The table below holds the volume per atom, formation energy and density of 11 crystals that contain zirconium. All values were calculated with r2SCAN in the unnamed code.

| crystal | structure | volume per atom (Å³) | formation energy (eV/atom) | density (g/cm³) |
|---|---|---|---|---|
| ZrTiSi2 | Pmn2_1 | 16.22 | −0.88 | 4.998 |
| ZrTiO4 | I-4m2 | 12.86 | −3.48 | 4.370 |
| ZrTiCo2As2 | P-4m2 | 15.37 | −0.87 | 7.324 |
| ZrVRu | P-62m | 16.73 | −0.19 | 8.046 |
| ZrPdTe4 | P-3m1 | 29.25 | −0.68 | 6.699 |
| ZrTa2C3 | P2/m | 11.67 | −0.87 | 11.603 |
| ZrSiGe2O8 | C2/m | 9.70 | −2.46 | 5.598 |
| ZrCoGe2 | P4/nmm | 16.00 | −0.51 | 7.664 |
| ZrTaAl2 | P4/mmm | 17.76 | −0.36 | 7.623 |
| ZrRuSi | Ima2 | 15.84 | −1.00 | 7.702 |
| ZrCoF6 | Fm-3m | 16.30 | −3.28 | 3.364 |

On the whole, the density rises with the formation energy, though not in every case. A counterexample is ZrPdTe4, whose formation energy of −0.68 eV/atom is higher than the −1.00 eV/atom of ZrRuSi, while its density, 6.699 g/cm³, is lower than the 7.702 g/cm³ found for ZrRuSi. The formation energy of ZrVRu, −0.19 eV/atom, is the highest in the table, and that of ZrTiO4, −3.48 eV/atom, is the lowest. Although the formation energy of ZrTiSi2 (−0.88 eV/atom) is close to that of ZrTa2C3 (−0.87 eV/atom), their density differs clearly: 4.998 g/cm³ against 11.603 g/cm³.